I calculated the minimum direct gap and ionisation energy of 12 films that contain scandium with LDA, using CP2K, and the values are collected in the table below. Before these calculations I had relaxed the crystal structures with PBEsol.

```
crystal            crystal structure    film  minimum direct gap (eV)  ionisation energy (eV)
ScAlO3(11-20)                    R3c  10.1 Å                     3.79                    6.97
ScAl2InO6(010)                P2_1/c   5.1 Å                     2.02                    6.55
ScInO3(100)                     C2/m   5.7 Å                     1.93                    6.47
Y2ScAlO6(11-20)                  R-3   8.2 Å                     3.62                    6.42
NaSc2AgO4(010)                  C2/m   6.4 Å                     2.71                    5.12
ScP(110)                   rock salt   3.7 Å                     1.00                    4.92
LaYSc2O6(010)                     Cm   6.9 Å                     2.76                    4.77
ScAlCu2O4(010)                  C2/m   7.6 Å                     1.96                    4.69
Sc2Al3InN6(10-10)               P31m   9.8 Å                     2.14                    4.59
Sc3Ga2N5(110)                 I4/mmm   8.8 Å                     0.68                    4.29
Sc3AlInN5(110)                  I4mm   6.7 Å                     0.96                    4.22
Y2Sc2InN5(010)                  Immm   4.7 Å                     0.98                    3.95
```

I see a general trend: a higher ionisation energy usually comes with a larger minimum direct gap. One case that goes against this is ScInO3(100) and LaYSc2O6(010): ScInO3(100) has the higher ionisation energy of the two (6.47 eV against 4.77 eV), yet its minimum direct gap of 1.93 eV is smaller than the 2.76 eV of LaYSc2O6(010).

ScP(110) and Sc2Al3InN6(10-10) likewise do not fit. Although the ionisation energy of ScP(110) is higher (4.92 eV versus 4.59 eV), ScP(110) has a minimum direct gap of 1.00 eV, which is smaller than the 2.14 eV I got for Sc2Al3InN6(10-10). The spread in ionisation energy is set by ScAlO3(11-20), at 6.97 eV, and Y2Sc2InN5(010), at 3.95 eV. Although ScInO3(100) and Y2ScAlO6(11-20) are about level in ionisation energy, at 6.47 eV and 6.42 eV, they are well apart in minimum direct gap, at 1.93 eV and 3.62 eV.